# Films that contain indium: calculated mean nearest-neighbour distance, electron affinity, band gap and ionisation energy

Calculated values only: mean nearest-neighbour distance, electron affinity, band gap and ionisation energy of 14 films that contain indium, obtained with the unnamed code at the r2SCAN level.

```
crystal           crystal structure    film  mean nearest-neighbour distance (Å)  electron affinity (eV)  band gap (eV)  ionisation energy (eV)
In4CdSb4S(11-20)                R3m   6.8 Å                               2.7244                     4.3           0.69                     5.0
Al2Ga3InSb6(010)                 Cm  13.1 Å                               2.6654                     4.0           0.85                     4.8
In3AsP2(11-20)                 P3m1   8.4 Å                               2.5467                     3.9           1.46                     5.3
ZnInAsTe(11-20)                 R3m  10.7 Å                               2.5259                     4.1           1.14                     5.3
GaInAs2(11-20)                 P3m1   8.3 Å                               2.4961                     3.8           1.58                     5.4
Ga2InAs3(100)                 I-4m2   6.2 Å                               2.4920                     4.6           0.46                     5.1
AlGaInAs3(10-10)             P6_3mc   7.1 Å                               2.4575                     3.9           1.27                     5.1
In2PN(11-20)                   P3m1   3.9 Å                               2.1552                     3.7           1.88                     5.5
ScInN2(11-20)                  R-3m   6.5 Å                               2.1215                     4.0           0.32                     4.4
InN(11-20)                 wurtzite  10.7 Å                               2.1192                     4.9           0.53                     5.4
In2O3(11-20)                   R-3c  11.0 Å                               2.1002                     5.8           1.06                     6.8
In2MoO6(001)               P4_2/mnm  19.3 Å                               1.9617                     3.4           1.53                     4.9
AlInCu2O4(11-20)              P-3m1   7.8 Å                               1.8720                     3.9           0.53                     4.5
AlIn2BN4(100)                   I-4  11.4 Å                               1.7158                     4.8           0.43                     5.2
```

Between ScInN2(11-20) (0.32 eV) and In2PN(11-20) (1.88 eV) lies the whole spread of band gap in this table. Sorting by band gap puts the crystals roughly, but not strictly, in order of falling electron affinity. Not every pair fits. In2O3(11-20) has 1.06 eV for the band gap and ScInN2(11-20) has 0.32 eV, but the electron affinity of In2O3(11-20) (5.8 eV) is larger than that of ScInN2(11-20) (4.0 eV).